Table of electron affinity, mean nearest-neighbour distance and minimum direct gap for films with (11-20) faces

The table below lists the electron affinity, mean nearest-neighbour distance and minimum direct gap of 8 films with (11-20) faces, as calculated with PBEsol in VASP.

\begin{tabular}{lrrrrr}
\hline
crystal & crystal structure & film & electron affinity (eV) & mean nearest-neighbour distance (Å) & minimum direct gap (eV) \\
\hline
Al3Ga2As3P2(11-20) & R3m & 5.9 Å & 5.10 & 2.39 & 0.34 \\
AlGaSbAs(11-20) & P3m1 & 6.2 Å & 4.69 & 2.49 & 0.83 \\
GaAgTeSe(11-20) & P3m1 & 7.7 Å & 4.34 & 2.49 & 1.19 \\
Cd2SeS(11-20) & R-3m & 3.9 Å & 4.34 & 2.51 & 0.95 \\
GeTe(11-20) & – & 10 Å, Ge at the surface & 4.25 & 2.72 & 0.58 \\
Al2O3(11-20) & R-3c & 7.2 Å & 3.74 & 1.82 & 3.23 \\
Mg5Zn5Se6O4(11-20) & – & 10 Å, O at the surface & 3.70 & 2.16 & 1.75 \\
MgCdTe2(11-20) & R3m & 6.9 Å & 3.60 & 2.75 & 1.88 \\
\hline
\end{tabular}

A smaller electron affinity was usually found in the crystals whose minimum direct gap was larger. This tendency did not hold for GaAgTeSe(11-20) and GeTe(11-20). Although GaAgTeSe(11-20) had the larger minimum direct gap (1.19 eV against 0.58 eV), its electron affinity of 4.34 eV was larger than the 4.25 eV of GeTe(11-20).